This table lists the elastic constant C11 and elastic constant C33 of 15 crystals that contain indium. All values were calculated with MACE-MPA-0+D3(BJ) in MACE 0.3.16.

| crystal | structure | C11 (GPa) | C33 (GPa) |
|---|---|---|---|
| Al3GaIn2N6 | P31m | 297 | 359 |
| Y2Sc2InN5 | I4mm | 372 | 308 |
| AlGaIn3N5 | R3m | 206 | 271 |
| ScInO3 | R3c | 283 | 243 |
| AlGaIn2S6 | P-6m2 | 130 | 169 |
| InO | I4/mmm | 98 | 134 |
| Ga2In3As3P2 | R3m | 105 | 120 |
| Al2GaInSe6 | P-6m2 | 87 | 101 |
| GaInSb2 | P3m1 | 77 | 95 |
| InSe | P6_3/mmc | 66 | 45 |
| GaIn3Te2SeS | P3m1 | 52 | 40 |
| InSe | R3m | 66 | 36 |
| AlIn7Te2Se3S3 | P3m1 | 61 | 35 |
| AlInTe2 | P-6m2 | 59 | 27 |
| Ga3In5Te8 | P3m1 | 55 | 25 |

Of all crystals here, Al3GaIn2N6 has the highest elastic constant C33: 359 GPa. Ga3In5Te8 has the lowest elastic constant C33: 25 GPa. Compare the elastic constant C11 with the elastic constant C33. On the whole, a higher elastic constant C11 comes with a higher elastic constant C33. Compare AlIn7Te2Se3S3 with GaIn3Te2SeS. The elastic constant C11 is 61 GPa for AlIn7Te2Se3S3 and 52 GPa for GaIn3Te2SeS. By the tendency, you would expect the opposite of what we find: the elastic constant C33 of AlIn7Te2Se3S3 is lower, 35 GPa against 40 GPa. The 3 crystals that contain nitrogen have a mean elastic constant C33 of 313 GPa. For the others the mean is 89 GPa.